### Calculated volume per atom, density and minimum direct gap of crystals that contain sulfur

Below are 8 crystals that contain sulfur. Their volume per atom, density and minimum direct gap were calculated with rev-vdW-DF2. The program was Quantum ESPRESSO 7.5. The mean atomic mass was not calculated. It is taken from the formula.

\begin{tabular}{lrrrrr}
\hline
crystal & structure & mean atomic mass (u) & volume per atom (Å³) & density (g/cm³) & minimum direct gap (eV) \\
\hline
PtSnSe3S & C2/m & 97.1 & 22.90 & 7.044 & 0.76 \\
RuS2 & Pa-3 & 55.1 & 14.92 & 6.129 & 0.77 \\
Sn2SbS2I3 & Cmcm & 100.5 & 30.16 & 5.533 & 0.65 \\
Hf2SnS6 & C2/m & 74.2 & 22.69 & 5.433 & 1.23 \\
GeSb2S4 & R3m & 63.5 & 23.30 & 4.524 & 0.22 \\
Cs2S & rutile & 99.3 & 53.40 & 3.087 & 0.86 \\
GeS2 & Ibam & 45.6 & 25.84 & 2.929 & 1.75 \\
BeS & zinc blende & 20.5 & 14.39 & 2.370 & 5.63 \\
\hline
\end{tabular}

The volume per atom ranges from 14.39 Å³ for BeS to 53.40 Å³ for Cs2S. Crystals with a larger volume per atom mostly have a higher mean atomic mass as well. Not every pair follows the trend. For GeS2, the volume per atom is 25.84 Å³ and the mean atomic mass is 45.6 u. For Hf2SnS6, they are 22.69 Å³ and 74.2 u. So GeS2 has the larger volume per atom but the lower mean atomic mass.